Mean nearest-neighbour distance and band gap for a set of crystals that contain strontium

Calculations with PBEsol, performed in GPAW 26.7.0, provide the mean nearest-neighbour distance and band gap of the 12 crystals that contain strontium gathered in the following table. Note that the mean atomic mass is determined by the composition, not by the calculations.

```
crystal	mean atomic mass (u)	mean nearest-neighbour distance (Å)	band gap (eV)
Sr2VInS6 (Pmm2)	53.34	2.44	0.000
SrAl2PbO6 (R32)	44.48	1.98	0.000
BaSrRu2O6 (P4/mmm)	52.31	2.13	0.000
SrCdAsBr (Pmm2)	88.71	2.82	0.000
Ba3SrSi8 (R32)	60.36	2.72	0.000
Sr3NbAlO7 (I4mm)	41.23	2.07	0.146
SrSc2TiO6 (P4/mmm)	32.14	2.12	0.241
SrLiIn3P4 (P-43m)	62.55	2.56	0.410
BaSrTi2O6 (P4/mmm)	41.67	2.13	1.802
SrCaTi2O6 (Pmm2)	31.94	2.02	1.990
Sr3TiO5 (I4/mcm)	43.41	2.14	3.007
SrReH9 (P6_3/mmc)	25.72	1.77	3.427
```

The crystals Sr3NbAlO7 and BaSrTi2O6 have nearly the same mean atomic mass, 41.23 u and 41.67 u, yet their band gaps differ clearly, at 0.146 eV and 1.802 eV. In most cases, a crystal with a higher mean atomic mass than another has a smaller band gap. An example of an exception is provided by SrLiIn3P4 and SrAl2PbO6. The mean atomic mass is higher for SrLiIn3P4 (62.55 u) than for SrAl2PbO6 (44.48 u), but the band gap is larger for SrLiIn3P4, at 0.410 eV against 0.000 eV. The mean band gap is 1.760 eV among the 4 crystals that contain titanium and 0.498 eV among the remaining ones.

As a rule, band gaps from PBEsol come out smaller than the measured values.